**Calculated density, longitudinal speed of sound and Poisson's ratio of crystals that contain bismuth**

The table lists the density, longitudinal speed of sound and Poisson's ratio of 16 crystals that contain bismuth, all calculated with PET-OMat-S in UPET.

```
crystal      structure  density (g/cm³)  longitudinal speed of sound (km/s)  Poisson's ratio
TaNbBi2             Cm             12.3                                3.51           0.3689
InNi3AgBi         P3m1             10.5                                3.64           0.3893
TaPb2BiO6         C2/m              9.7                                4.19           0.3500
Ni3CuSn2Bi          Cm              9.3                                3.83           0.3567
In5Ni2Ag2Bi       P3m1              8.5                                3.07           0.3889
TiFeBi2O6          R-3              7.9                                4.45           0.3161
Ni2BiBr          P-4m2              7.7                                2.97           0.4056
SrZrBi2           R-3m              7.6                                3.02           0.3329
La2BiSb           R-3m              7.0                                3.38           0.2814
B8Bi3SbAs4       I-4m2              6.9                                5.48           0.1847
La4BiSb3         Pm-3m              6.6                                3.50           0.2760
SrLaBi          I4/mmm              6.5                                2.95           0.2316
AlInBiAs          Pmm2              5.6                                3.54           0.2933
In4BiSbP2         Pmm2              5.5                                3.51           0.2966
Li6CoBi2         P-62m              4.9                                2.97           0.2624
K4Bi3             Cmcm              4.2                                2.31           0.2543
```

At 12.3 g/cm³, the density of TaNbBi2 is the highest in the set. That of K4Bi3, 4.2 g/cm³, is the lowest. Where the density is higher, the Poisson's ratio is usually higher too. With a density of 9.7 g/cm³, TaPb2BiO6 exceeds Ni2BiBr (7.7 g/cm³) in this respect, yet the Poisson's ratio of TaPb2BiO6, 0.3500, is lower than that of Ni2BiBr, 0.4056.